Calculated density of states near the Fermi level, mean nearest-neighbour distance and Fermi velocity of crystals of space group Cmmm

This report covers 15 crystals of space group Cmmm. Their density of states near the Fermi level, mean nearest-neighbour distance and Fermi velocity were obtained from PBE calculations carried out in Quantum ESPRESSO and are given in the following table.

```
crystal  DOS within 0.2 eV of the Fermi level (states/eV per atom)  mean nearest-neighbour distance (Å)  mean Fermi velocity (×10⁵ m/s)
MnMo                                                         0.939                                 2.59                             4.4
TaSi                                                         0.415                                 2.60                             8.1
MgCu3                                                        0.303                                 2.62                             9.3
Al3Pt                                                        0.338                                 2.64                             7.9
GaMo3                                                        0.589                                 2.70                             5.3
AlW                                                          0.484                                 2.70                             6.9
AgRe                                                         0.775                                 2.71                             5.7
ZrSi                                                         0.490                                 2.74                             4.3
TiAl3                                                        0.550                                 2.75                             4.5
TaW                                                          0.757                                 2.79                             6.3
Ta3Ga                                                        0.908                                 2.79                             4.1
Al3Ag                                                        0.358                                 2.86                            11.6
MgAg3                                                        0.282                                 2.90                            11.1
Sc2AlGa                                                      0.594                                 2.95                             3.1
AlIn                                                         0.407                                 3.13                            14.5
```

The density of states near the Fermi level ranges from 0.282 states/eV per atom for MgAg3 to 0.939 states/eV per atom for MnMo. The table shows a tendency for the density of states near the Fermi level to decrease as the Fermi velocity increases, though not without exceptions. AgRe and ZrSi form an exception: the higher Fermi velocity belongs to AgRe (5.7 ×10⁵ m/s, compared with 4.3 ×10⁵ m/s), whereas its density of states near the Fermi level (0.775 states/eV per atom) is higher than that of ZrSi (0.490 states/eV per atom). The tendency is not followed by MnMo and Sc2AlGa either. For MnMo the Fermi velocity is 4.4 ×10⁵ m/s and for Sc2AlGa it is 3.1 ×10⁵ m/s, so that MnMo has the higher Fermi velocity. Its density of states near the Fermi level, however, is higher: 0.939 states/eV per atom for MnMo against 0.594 states/eV per atom for Sc2AlGa. The 3 crystals that contain gallium have a mean density of states near the Fermi level of 0.697 states/eV per atom, compared with 0.508 states/eV per atom for the others.